Calculated with MACE-MPA-0 in MACE 0.3.16, the bulk modulus, minimum optical phonon frequency, density and shear modulus of 14 crystals of space group Cm are collected in the table below.

```json
[
  {"crystal": "Mg2Cd3HgTe6", "bulk modulus (GPa)": 33.3, "min. optical phonon at Γ (cm⁻¹)": 24, "density (g/cm³)": 5.168, "shear modulus (GPa)": 12.40},
  {"crystal": "Zn2InAgSe4", "bulk modulus (GPa)": 47.6, "min. optical phonon at Γ (cm⁻¹)": 29, "density (g/cm³)": 5.279, "shear modulus (GPa)": 16.60},
  {"crystal": "ZnHgSe2", "bulk modulus (GPa)": 46.8, "min. optical phonon at Γ (cm⁻¹)": 19, "density (g/cm³)": 6.487, "shear modulus (GPa)": 16.71},
  {"crystal": "MgTiSe3", "bulk modulus (GPa)": 30.2, "min. optical phonon at Γ (cm⁻¹)": 29, "density (g/cm³)": 4.470, "shear modulus (GPa)": 17.61},
  {"crystal": "Sc2Ge2Te5", "bulk modulus (GPa)": 30.1, "min. optical phonon at Γ (cm⁻¹)": 22, "density (g/cm³)": 5.412, "shear modulus (GPa)": 19.06},
  {"crystal": "TiSn3Se2S6", "bulk modulus (GPa)": 36.7, "min. optical phonon at Γ (cm⁻¹)": 47, "density (g/cm³)": 4.372, "shear modulus (GPa)": 20.94},
  {"crystal": "ScBSb2", "bulk modulus (GPa)": 42.4, "min. optical phonon at Γ (cm⁻¹)": 41, "density (g/cm³)": 5.703, "shear modulus (GPa)": 21.52},
  {"crystal": "GaIn5As3N3", "bulk modulus (GPa)": 74.5, "min. optical phonon at Γ (cm⁻¹)": 36, "density (g/cm³)": 5.989, "shear modulus (GPa)": 23.51},
  {"crystal": "Cd4B3SbO10", "bulk modulus (GPa)": 78.2, "min. optical phonon at Γ (cm⁻¹)": 53, "density (g/cm³)": 5.507, "shear modulus (GPa)": 31.33},
  {"crystal": "ZrHfNb2O8", "bulk modulus (GPa)": 138.8, "min. optical phonon at Γ (cm⁻¹)": 67, "density (g/cm³)": 5.815, "shear modulus (GPa)": 34.31},
  {"crystal": "Zr5Se3S", "bulk modulus (GPa)": 82.0, "min. optical phonon at Γ (cm⁻¹)": 83, "density (g/cm³)": 6.095, "shear modulus (GPa)": 39.07},
  {"crystal": "La3ScO6", "bulk modulus (GPa)": 108.0, "min. optical phonon at Γ (cm⁻¹)": 68, "density (g/cm³)": 5.499, "shear modulus (GPa)": 40.88},
  {"crystal": "Ti2TaN3", "bulk modulus (GPa)": 316.4, "min. optical phonon at Γ (cm⁻¹)": 181, "density (g/cm³)": 8.671, "shear modulus (GPa)": 143.12},
  {"crystal": "Ti3NbCN3", "bulk modulus (GPa)": 264.7, "min. optical phonon at Γ (cm⁻¹)": 139, "density (g/cm³)": 6.064, "shear modulus (GPa)": 163.61}
]
```

Density ranges from 4.372 g/cm³ for TiSn3Se2S6 to 8.671 g/cm³ for Ti2TaN3. As a rule, a higher density goes with a higher bulk modulus in this table, though not in every case. Against the tendency, ZnHgSe2 has a higher density than La3ScO6 (6.487 g/cm³ against 5.499 g/cm³) and still a bulk modulus that is lower, 46.8 GPa against 108.0 GPa. Sc2Ge2Te5 and TiSn3Se2S6 also run against the trend. With 5.412 g/cm³ against 4.372 g/cm³, Sc2Ge2Te5 has the higher density, but its bulk modulus of 30.1 GPa is lower than the 36.7 GPa found for TiSn3Se2S6. Some of these crystals exist only on paper, and calculations like these cannot show whether all of them can be made.